Computed elastic constant C11 and bulk modulus across crystals that contain nickel

This table holds calculated elastic constant C11 and bulk modulus for 9 crystals that contain nickel. The method was MACE-MPA-0+D3(BJ), and the program was MACE.

| crystal | structure | C11 (GPa) | bulk modulus (GPa) |
|---|---|---|---|
| TiNiCl6 | R3 | 54 | 16.6 |
| K4NiPtH4 | P4/mmm | 29 | 17.4 |
| RbNiCl3 | P6_3/mmc | 37 | 21.8 |
| NiIBr | R3m | 68 | 22.5 |
| TiNiSn | half-Heusler | 220 | 142.7 |
| TiNiGe | half-Heusler | 227 | 149.1 |
| ZrNiSn | half-Heusler | 244 | 150.9 |
| TiNiSi | half-Heusler | 243 | 159.9 |
| ZrNiGe | half-Heusler | 258 | 162.9 |

In most cases, where the elastic constant C11 is higher, the bulk modulus is higher. TiNiCl6 goes against this. Its elastic constant C11 is higher than that of K4NiPtH4 (54 GPa against 29 GPa). Yet its bulk modulus is lower (16.6 GPa against 17.4 GPa). Top of the range in bulk modulus: ZrNiGe, 162.9 GPa. Bottom: TiNiCl6, 16.6 GPa.